### Table of elastic constant C33, Poisson's ratio and shear modulus for crystals of space group I-4

Here is what I got for 8 crystals of space group I-4. The table lists their elastic constant C33, Poisson's ratio and shear modulus, all calculated with r2SCAN in VASP 6.6.1.

| crystal | C33 (GPa) | Poisson's ratio | shear modulus (GPa) |
|---|---|---|---|
| Be2SiGeP4 | 172.59 | 0.19 | 73.71 |
| AlNO4 | 75.59 | 0.27 | 30.66 |
| BeTeO4 | 46.01 | 0.20 | 18.02 |
| In2CdSe4 | 43.84 | 0.28 | 15.55 |
| In2CdTe4 | 38.25 | 0.27 | 14.05 |
| In2CdS4 | 46.33 | 0.29 | 16.16 |
| AlCd2CuSe4 | 74.95 | 0.34 | 21.60 |
| AlCuHg2Se4 | 72.45 | 0.34 | 20.78 |

In general, the shear modulus and the elastic constant C33 go up together here. Where the shear modulus is higher, the elastic constant C33 tends to be higher too. It doesn't hold for every pair. For BeTeO4 I get a shear modulus of 18.02 GPa and an elastic constant C33 of 46.01 GPa, for In2CdS4 a shear modulus of 16.16 GPa and an elastic constant C33 of 46.33 GPa, so BeTeO4 has the higher shear modulus but its elastic constant C33 is lower. Whether all of these crystals can be made is not something these calculations show. Some of them exist only on paper.